### Crystals that contain bismuth: band gap and effective electron mass

Values of band gap and effective electron mass for 6 crystals that contain bismuth are given below. They were calculated with SIESTA at the WC level. The crystal structures were relaxed beforehand with PBEsol. The mean atomic mass is not a calculated result. It follows from the formula. WC usually gives band gaps smaller than measured values.

<table>
<tr><th>crystal</th><th>band gap (eV)</th><th>mean atomic mass (u)</th><th>electron mass (mₑ)</th></tr>
<tr><td>YAlGaBiO6 (R3)</td><td>2.827</td><td>49.06</td><td>0.461</td></tr>
<tr><td>LaAl2BiO6 (I-42m)</td><td>2.522</td><td>49.78</td><td>0.297</td></tr>
<tr><td>LiBiO3 (R-3c)</td><td>0.572</td><td>52.78</td><td>0.463</td></tr>
<tr><td>AlBiO3 (R3m)</td><td>0.715</td><td>56.79</td><td>1.323</td></tr>
<tr><td>NbBiO4 (Pnna)</td><td>2.837</td><td>60.98</td><td>0.921</td></tr>
<tr><td>Sn2Bi2O7 (Fd-3m)</td><td>2.687</td><td>69.76</td><td>0.393</td></tr>
</table>

The largest band gap is found for NbBiO4, with 2.837 eV. The smallest is found for LiBiO3, with 0.572 eV. Knowing the mean atomic mass of a crystal here says little about its band gap.